**Crystals that contain indium compared by effective electron mass and minimum direct gap**

We take 14 crystals that contain indium and compare their effective electron mass and minimum direct gap, calculated with mBJ using VASP 6.6.1. The crystal structures were relaxed beforehand with PBEsol, a different method from the one used here. No calculation is needed for the mean atomic mass, since the formula fixes it.

```
crystal,electron mass (mₑ),minimum direct gap (eV),mean atomic mass (u)
Ga2In2SbAs3 (Pm),0.05,0.3,89
AlInSe3 (R-3c),0.09,0.7,76
Al2GaInO6 (P-3m1),0.38,4.8,33
Y6ScInN8 (C2/m),0.36,1.6,50
YAl2InN4 (P3m1),0.35,2.4,39
In2Si2O7 (C2/m),0.45,5.1,36
AlInO3 (R32),0.35,4.6,38
Al3InAs2P2 (Pmm2),0.33,2.1,51
ScIn3O6 (R3),0.37,4.1,49
In4SbAs2P (Pmm2),0.05,0.4,95
ScInO3 (R32),0.49,5.0,42
AlGaInP3 (P3m1),0.20,2.0,51
Sc2GaInO6 (P-6m2),0.56,4.5,37
ScGa2InO6 (P-3m1),0.43,4.4,40
```

- On the whole, the crystals with a larger minimum direct gap are also the ones with a larger effective electron mass.
- The trend fails for AlInO3 and ScIn3O6. AlInO3 leads in minimum direct gap, 4.6 eV to 4.1 eV, and yet its effective electron mass of 0.35 mₑ is smaller than the 0.37 mₑ of ScIn3O6.
- Compare Al2GaInO6 with Sc2GaInO6 as well. The minimum direct gap is larger for Al2GaInO6, 4.8 eV against 4.5 eV, yet the effective electron mass of Al2GaInO6 is smaller: 0.38 mₑ against 0.56 mₑ for Sc2GaInO6.
- Split the table: the 7 crystals that contain oxygen average 0.43 mₑ in effective electron mass, the remaining ones 0.20 mₑ.